# Maximum shift of a host atom and outward shift of the neighbours for calcium vacancies

Calculations with PBE in GPAW gave the maximum shift of a host atom and outward shift of the neighbours shown here. The set covers 8 calcium vacancies.

\begin{tabular}{lrrrr}
\hline
crystal & crystal structure & defect & max. shift of a host atom (Å) & mean outward shift of neighbours (Å) \\
\hline
Ca4Al6O13 & I-43m & Ca vacancy, cell of 45 atoms & 0.59 & 0.215 \\
CaClF & – & Ca vacancy (next to 6 Cl), sheet, cell of 35 atoms & 0.71 & 0.163 \\
SrCaBr4 & R-3m & Ca vacancy, cell of 23 atoms & 0.15 & 0.135 \\
SrCaGe & Pnma & Ca vacancy, cell of 23 atoms & 0.33 & 0.123 \\
CaWO4 & I4\_1/a & Ca vacancy, cell of 23 atoms & 0.22 & 0.120 \\
Ca2Si3C & R32 & Ca vacancy (next to 2 C, 6 Ca and 12 Si), cell of 23 atoms & 0.23 & 0.005 \\
CaSi2 & P4\_332 & Ca vacancy, cell of 23 atoms & 0.13 & -0.018 \\
CaGa2 & P6\_3/mmc & Ca vacancy, cell of 23 atoms & 0.15 & -0.077 \\
\hline
\end{tabular}

Top of the range in outward shift of the neighbours: the Ca vacancy in Ca4Al6O13, 0.215 Å. Bottom: the Ca vacancy in CaGa2, -0.077 Å. A larger outward shift of the neighbours usually goes with a larger maximum shift of a host atom in this table. The trend fails for the Ca vacancy in SrCaBr4 against the Ca vacancy in Ca2Si3C. Outward shift of the neighbours: 0.135 Å and 0.005 Å. Maximum shift of a host atom: 0.15 Å and 0.23 Å. The maximum shift of a host atom of the Ca vacancy in SrCaBr4 is smaller despite the larger outward shift of the neighbours.